The maximum atomic spin moment and volume per atom of the 13 crystals that contain chromium in the following table are calculated values, obtained with PBEsol as implemented in VASP.

| crystal | structure | max. spin moment of an atom (μB) | volume per atom (Å³) |
|---|---|---|---|
| Mg4Cr4P4Br3Cl | Imm2 | 3.562 | 23.8 |
| Na2CrPdF7 | Imma | 2.665 | 13.1 |
| CrFeSiGe | P2_1 | 0.741 | 11.9 |
| Cr2AlSbSe6 | R3 | 2.901 | 22.9 |
| Nb2Cr3WN6 | Cmmm | 2.366 | 9.6 |
| TiCrCN | Cm | 1.718 | 9.0 |
| MnCrGeP | P3m1 | 1.053 | 12.3 |
| CrAl2FeCo4 | R-3m | 2.681 | 11.2 |
| CrPdPt2 | P4/mmm | 2.644 | 14.3 |
| HfTi5Cr2N8 | I4/mmm | 2.151 | 9.4 |
| MnCrSeS | P3m1 | 3.714 | 15.9 |
| CrCuSO | Pm | 2.709 | 12.6 |
| CuCrO2 | C2/m | 2.661 | 10.5 |

Of all the crystals in the table, Mg4Cr4P4Br3Cl shows the largest volume per atom (23.8 Å³) and TiCrCN the smallest (9.0 Å³). The maximum atomic spin moment and the volume per atom tend to rise together: where the maximum atomic spin moment is larger, the volume per atom is mostly larger too. Nb2Cr3WN6 and CrFeSiGe go against this: Nb2Cr3WN6 has the larger maximum atomic spin moment of the two (2.366 μB against 0.741 μB), yet its volume per atom is smaller (9.6 Å³ against 11.9 Å³). A further exception concerns CrAl2FeCo4 and CrPdPt2: CrAl2FeCo4 has the larger maximum atomic spin moment of the two, 2.681 μB against 2.644 μB, yet its volume per atom is smaller than that of CrPdPt2, with 11.2 Å³ compared with 14.3 Å³. A mean volume per atom of 9.3 Å³ is found for the 3 crystals that contain nitrogen, against 14.8 Å³ for all other entries.